Calculated minimum direct gap and ionisation energy for films with (110) faces

We ran revTPSS calculations in VASP for 9 films with (110) faces, and the table shows the resulting minimum direct gap and ionisation energy. Before these calculations, the crystal structures had been relaxed with PBE.

| crystal | crystal structure | film | minimum direct gap (eV) | ionisation energy (eV) |
|---|---|---|---|---|
| BaSrCl2F2(110) | Imma | 8.6 Å | 5.45 | 6.5 |
| BN(110) | zinc blende | 6.4 Å | 2.64 | 6.6 |
| SiGe(110) | zinc blende | 4.0 Å, H-capped | 2.20 | 5.1 |
| MgSnP2(110) | I-42d | 8.4 Å | 1.35 | 5.5 |
| PbSe(110) | rock salt | 8.8 Å | 1.31 | 4.7 |
| InP(110) | zinc blende | 10.5 Å | 1.18 | 5.2 |
| HfC(110) | zinc blende | 3.6 Å | 0.86 | 3.7 |
| InN(110) | zinc blende | 5.4 Å | 0.77 | 5.2 |
| YSc2In2N5(110) | I4mm | 7.0 Å | 0.45 | 3.8 |

Of all entries, YSc2In2N5(110) has the smallest minimum direct gap and BaSrCl2F2(110) the largest, at 0.45 eV and 5.45 eV respectively. There is a general trend in the table for the minimum direct gap to be larger where the ionisation energy is higher. The trend does not hold for InN(110) and PbSe(110). InN(110) has a higher ionisation energy than PbSe(110) (5.2 eV and 4.7 eV). Its minimum direct gap of 0.77 eV is still smaller than the 1.31 eV of PbSe(110).